In the table below are the maximum atomic spin moments of 8 crystals that contain iron. These values were not taken from elsewhere but calculated by us with optB88-vdW in VASP. Before these calculations, the crystal structures had been relaxed with PBE. We list the mean atomic mass only for reference, since it follows from the chemical formula and not from the calculations.

```
crystal            mean atomic mass (u)  max. spin moment of an atom (μB)
MnFeSe2 (P-3m1)                      67                              3.79
ZrFe6Ge6 (P6/mmm)                    66                              1.84
TiFe6Ge6 (P6/mmm)                    63                              1.56
FeCo6Ni5 (P3m1)                      59                              2.45
FeCo (CsCl type)                     57                              2.72
V2FeAuO7 (C2)                        42                              3.90
Fe2O3 (I4/mmm)                       32                              3.85
Fe2O3 (R-3c)                         32                              0.94
```

As far as this table shows, the maximum atomic spin moment and the mean atomic mass vary independently of each other. MnFeSe2 and Fe2O3 (I4/mmm) have almost the same maximum atomic spin moment (3.79 μB and 3.85 μB), yet their mean atomic mass differs clearly, at 67 u and 32 u. Of all the entries, V2FeAuO7 shows the largest maximum atomic spin moment, namely 3.90 μB, and Fe2O3 (R-3c) the smallest, namely 0.94 μB.